Calculated band gaps of crystals of three elements

The band gaps listed here for 7 crystals of three elements are calculated values (rev-vdW-DF2, VASP). Before the property calculations, each structure was relaxed with PBE+D3(BJ). Unlike the other columns, the mean atomic mass is fixed by the formula alone.

| crystal | structure | band gap (eV) | mean atomic mass (u) |
|---|---|---|---|
| TaGaF5 | Immm | 0.00 | 49.4 |
| Cr2MoS6 | C2/m | 0.00 | 43.6 |
| VMoS4 | P-6m2 | 0.00 | 45.9 |
| CuTe2Cl | P2_1/c | 0.50 | 88.5 |
| WSeS | R3m | 0.81 | 98.3 |
| BaSnF4 | P4/nmm | 3.54 | 55.3 |
| ZrHfCl8 | P2 | 3.55 | 55.3 |

- Crystals with a higher mean atomic mass tend to have a larger band gap.
- The tendency fails for WSeS compared with ZrHfCl8. Its mean atomic mass is higher (98.3 u against 55.3 u), but its band gap is smaller (0.81 eV against 3.55 eV).
- Averaged over the 3 crystals that contain sulfur, the band gap is 0.27 eV, against 1.90 eV for the rest.